Each row of the table is one of 6 crystals of space group P-3m1, with its density, degree of spin polarisation near the Fermi level and maximum atomic spin moment as obtained from PBEsol calculations in VASP 6.6.1.

```
crystal	density (g/cm³)	degree of spin polarisation (%)	max. spin moment of an atom (μB)
EuMn2P2	6.6	39	6.4
CaMn2Bi2	7.1	51	3.9
Fe3Co2Pd	9.2	75	2.7
Mn4Sn2CN	8.3	54	2.0
Cr2CdSiO6	4.9	16	1.9
BaMn2P2	5.6	7	1.8
```

Across most of the table, the crystals with a higher degree of spin polarisation near the Fermi level are also the ones with a higher density. BaMn2P2 and Cr2CdSiO6 are one counterexample. The degree of spin polarisation near the Fermi level of Cr2CdSiO6 (16 %) is higher than that of BaMn2P2 (7 %), but the density of Cr2CdSiO6 (4.9 g/cm³) is lower than that of BaMn2P2 (5.6 g/cm³). At 9.2 g/cm³, the density of Fe3Co2Pd is the highest in this set, while Cr2CdSiO6 has the lowest density, 4.9 g/cm³.